Crystals that contain titanium and their volumes per atom

For 14 crystals that contain titanium we calculated the volumes per atom with PBE in CP2K, and the table collects those values. The mean atomic mass column is just worked out from the formula of each crystal. With PBE, volumes usually come out slightly larger than measured ones, which makes the densities slightly too low.

```json
[
  {"crystal": "TiSnSe4 (Imma)", "volume per atom (Å³)": 26.185, "mean atomic mass (u)": 80.41},
  {"crystal": "TiNbPC (P4/mmm)", "volume per atom (Å³)": 13.377, "mean atomic mass (u)": 45.94},
  {"crystal": "TiGeO4 (Pmmm)", "volume per atom (Å³)": 10.315, "mean atomic mass (u)": 30.75},
  {"crystal": "TiSiC2 (R3m)", "volume per atom (Å³)": 11.803, "mean atomic mass (u)": 24.99},
  {"crystal": "Ti2VCN2 (Immm)", "volume per atom (Å³)": 9.479, "mean atomic mass (u)": 31.12},
  {"crystal": "TiTaSi2 (Pmm2)", "volume per atom (Å³)": 15.328, "mean atomic mass (u)": 71.25},
  {"crystal": "HfTiO4 (R-3m)", "volume per atom (Å³)": 10.124, "mean atomic mass (u)": 48.39},
  {"crystal": "TiMoN (Imma)", "volume per atom (Å³)": 12.198, "mean atomic mass (u)": 52.61},
  {"crystal": "Hf3TiO8 (P2/m)", "volume per atom (Å³)": 12.065, "mean atomic mass (u)": 59.28},
  {"crystal": "Ti3CN2 (Immm)", "volume per atom (Å³)": 9.797, "mean atomic mass (u)": 30.60},
  {"crystal": "BaTiO3 (P4mm)", "volume per atom (Å³)": 13.455, "mean atomic mass (u)": 46.64},
  {"crystal": "Hf3TiS8 (I-42m)", "volume per atom (Å³)": 20.290, "mean atomic mass (u)": 69.98},
  {"crystal": "SrTiO3 (P4/mbm)", "volume per atom (Å³)": 12.272, "mean atomic mass (u)": 36.70},
  {"crystal": "ZrTiNiSi3 (Amm2)", "volume per atom (Å³)": 15.257, "mean atomic mass (u)": 47.01}
]
```

Among these crystals, TiSnSe4 has the largest volume per atom, 26.185 Å³, while Ti2VCN2 has the smallest, 9.479 Å³. A crystal with a larger volume per atom here usually also has a higher mean atomic mass, though it isn't a strict rule. If you compare BaTiO3 with Hf3TiO8, it goes against the trend. BaTiO3 has the larger volume per atom (13.455 Å³ against 12.065 Å³), and still its mean atomic mass (46.64 u) is lower than that of Hf3TiO8 (59.28 u). The 3 crystals that contain nitrogen have a mean volume per atom of 10.491 Å³, and the rest have one of 14.588 Å³. So two crystals can match in volume per atom and still differ in mean atomic mass: TiTaSi2 and ZrTiNiSi3 have 15.328 Å³ and 15.257 Å³, but 71.25 u and 47.01 u.